# Crystals with the fluorite structure compared by density and lattice parameter a

Below are density and lattice parameter a for 8 crystals with the fluorite structure. All numbers come from PBEsol+D3(BJ) calculations run in VASP 6.6.1.

\begin{tabular}{lrr}
\hline
crystal & density (g/cm³) & a (Å) \\
\hline
SrCl2 & 3.29 & 6.84 \\
PbF2 & 8.11 & 5.86 \\
NiSi2 & 5.01 & 5.34 \\
PbO2 & 10.67 & 5.30 \\
SnO2 & 7.71 & 5.06 \\
HfO2 & 11.20 & 5.00 \\
LuH2 & 9.90 & 4.91 \\
MgH2 & 1.72 & 4.67 \\
\hline
\end{tabular}

No clear relation between density and lattice parameter a shows up in this table.